Crystals of space group Cmc2_1: band gaps from calculation

This table reports the band gaps of 9 crystals of space group Cmc2_1, calculated with PBEsol using GPAW 26.7.0. Structural relaxation had been carried out separately with PBE, prior to the calculations reported here. As for the mean atomic mass, it is fixed by the formula and does not depend on the calculations.

| crystal | mean atomic mass (u) | band gap (eV) |
|---|---|---|
| TiTaO4 | 48.80 | 0.00 |
| CoO | 37.47 | 0.00 |
| Zn2CdO3 | 48.53 | 0.18 |
| MnS | 43.50 | 1.37 |
| Ti3N2O3 | 27.45 | 1.68 |
| Sc2HfGeO7 | 41.18 | 1.74 |
| Sc2ZrGeO7 | 33.25 | 1.79 |
| Sc2TiGeO7 | 29.31 | 3.05 |
| LiSi2N3 | 17.52 | 5.00 |

Along the series Sc2TiGeO7 3.05 eV, Sc2ZrGeO7 1.79 eV, Sc2HfGeO7 1.74 eV, where one element moves down its group, the band gap decreases at each step. There is a general tendency for the mean atomic mass to be lower where the band gap is larger. Compared with CoO, MnS has a larger band gap (1.37 eV vs. 0.00 eV) and still a higher mean atomic mass (43.50 u vs. 37.47 u), contrary to the trend.